Crystals of four elements with their computed mean nearest-neighbour distance and density

We calculated the mean nearest-neighbour distance and density for 9 crystals of four elements using CHGNet 0.3.0 in the chgnet package, and the results are gathered in the table. The mean atomic mass is not a calculated result. It follows directly from the chemical formula.

```
crystal             mean nearest-neighbour distance (Å)  density (g/cm³)  mean atomic mass (u)
HfSnPb2O6 (P4/mmm)                                 2.23             9.43                    81
LuPb2AsO6 (P4/mmm)                                 2.13             9.19                    76
LiHf2BiO6 (I-42m)                                  2.16             8.43                    67
BaCaHf2O6 (P4/mmm)                                 2.25             7.31                    63
Rb2TaNbO6 (Pmm2)                                   2.11             6.41                    54
HfTi2WO8 (P-4m2)                                   2.00             6.30                    49
NbVIn2O8 (P2)                                      1.93             5.74                    42
Ca2VInO6 (P2_1/c)                                  2.03             4.61                    34
Na2FeCoF6 (C2/m)                                   2.12             3.73                    27
```

At 2.25 Å, BaCaHf2O6 tops the table in mean nearest-neighbour distance, while NbVIn2O8 sits at the bottom with 1.93 Å. There is a general tendency for a larger mean nearest-neighbour distance to go with a higher density. Do not expect it to hold for every pair. A case that breaks the pattern is Na2FeCoF6. Its mean nearest-neighbour distance of 2.12 Å is larger than the 2.00 Å of HfTi2WO8, and yet its density, at 3.73 g/cm³, is lower than the 6.30 g/cm³ of HfTi2WO8. Rb2TaNbO6 and Na2FeCoF6 are almost equal in mean nearest-neighbour distance, at 2.11 Å and 2.12 Å. In density they are clearly apart, at 6.41 g/cm³ and 3.73 g/cm³.